## Crystals that contain selenium: volume per atom, density and band gap

For 8 crystals that contain selenium, the table gives the volume per atom, density and band gap. These are calculated values, obtained with PBEsol in VASP. Unlike the other columns, the mean atomic mass needs no calculation of this kind, since the formula alone fixes it.

```
crystal      structure  volume per atom (Å³)  mean atomic mass (u)  density (g/cm³)  band gap (eV)
Zn4Cd4Te7Se       P3m1                 30.25                   105             5.78            0.8
InSb3Te4Se2         Cm                 29.69                   115             6.42            0.0
GaAuTeSe           R3m                 27.13                   118             7.24            0.0
GaAgSe2           Ama2                 24.61                    84             5.66            0.0
ZrHfSi2Se8       I-4m2                 24.25                    80             5.46            0.7
Zn3Se2S           Imm2                 21.30                    64             5.02            1.4
Ba2TeSeO6           Pm                 17.60                    58             5.45            3.1
HfSiSe          P4/nmm                 17.54                    95             9.01            0.0
```

Although ZrHfSi2Se8 and Ba2TeSeO6 are nearly equal in density, at 5.46 g/cm³ and 5.45 g/cm³, they differ clearly in band gap, at 0.7 eV and 3.1 eV. As a rule of thumb, a higher density goes with a smaller band gap in this table, with some exceptions. One exception: Zn4Cd4Te7Se has a higher density than GaAgSe2 (5.78 g/cm³ against 5.66 g/cm³), while its band gap is larger (0.8 eV against 0.0 eV).